The table lists the elastic constant C33 and Debye temperature of 17 crystals of space group P3m1. All values were calculated with SevenNet-l3i5 in SevenNet 0.13.0.

\begin{tabular}{lrr}
\hline
crystal & C33 (GPa) & elastic Debye temperature (K) \\
\hline
Ta2VCN2 & 761.3 & 514.53 \\
Ta2WCN2 & 675.2 & 491.01 \\
NbVCN & 542.8 & 593.66 \\
HfNbCN & 521.7 & 521.99 \\
FeNiPt & 358.4 & 293.95 \\
AlCoCuIr & 288.9 & 352.71 \\
GaB2SbP2 & 232.5 & 447.37 \\
AlGa3In2P6 & 134.4 & 350.01 \\
Al3Ga3SbAs5 & 106.8 & 287.07 \\
AlInSbP & 103.3 & 258.85 \\
SiSn & 96.2 & 245.97 \\
InCuSn & 84.4 & 101.39 \\
Zn5HgTe6 & 79.6 & 184.45 \\
GaInBiAs & 73.0 & 147.99 \\
Mn2Cd2Te3Se & 73.0 & 144.80 \\
Cd4TeSe3 & 66.7 & 160.88 \\
GaIn2Te2Se & 58.5 & 189.14 \\
\hline
\end{tabular}

The table shows a tendency. The Debye temperature mostly grows with the elastic constant C33. Compare InCuSn with GaIn2Te2Se. The elastic constant C33 is higher for InCuSn (84.4 GPa against 58.5 GPa). The Debye temperature is lower for InCuSn (101.39 K against 189.14 K). This runs against the tendency. NbVCN has the highest Debye temperature in the table, at 593.66 K. InCuSn has the lowest, at 101.39 K.